Results for point defects in crystals that contain titanium: distance to the site's neighbours and change in volume per atom

Each row of the table is one of 12 point defects in crystals that contain titanium, with its distance to the site's neighbours and change in volume per atom as obtained from SCAN calculations in VASP 6.6.1.

| crystal | crystal structure | defect | mean distance to neighbours (Å) | change in volume (%) |
|---|---|---|---|---|
| Ti2Si3C5 | R3m | 6.67% N | 1.9444 | -0.61 |
| TiO2 | I4_1/amd | Hf-doped, −1% biaxial strain in the (001) plane, cell of 30 atoms | 2.0313 | 1.67 |
| TiNbCN | P3m1 | W-doped, cell of 36 atoms | 2.1460 | -0.02 |
| Ti5CN4 | I4/m | 20% Mn | 2.1558 | 0.09 |
| Ti3CN2 | P2_1/m | 25% B | 2.1741 | 2.87 |
| Hf2Ti3C2N3 | Cm | 25% Si | 2.4030 | 5.83 |
| TiAlCu2 | Heusler | 25% V | 2.5953 | -0.24 |
| Ti2TaCo9 | P4/mmm | 11.1% Al | 2.5979 | 3.37 |
| ZrTiSi2 | Pm | 25% Ta | 2.7040 | -0.24 |
| Ti3CoRuMo | P4mm | 16.7% Ta, +0.5% biaxial strain in the (001) plane | 2.7071 | 0.44 |
| SrTiO3 | cubic perovskite | 25% La | 2.7354 | 0.86 |
| TiSb2 | I4/mcm | Ge-doped, cell of 24 atoms | 2.8649 | -1.26 |

The values in the table do not show any clear tendency linking the distance to the site's neighbours with the change in volume per atom. The two ends of the change in volume per atom column are Hf2Ti3C2N3 with 25% Si, whose value of 5.83 % is the largest, and Ge-doped TiSb2, whose value of -1.26 % is the smallest.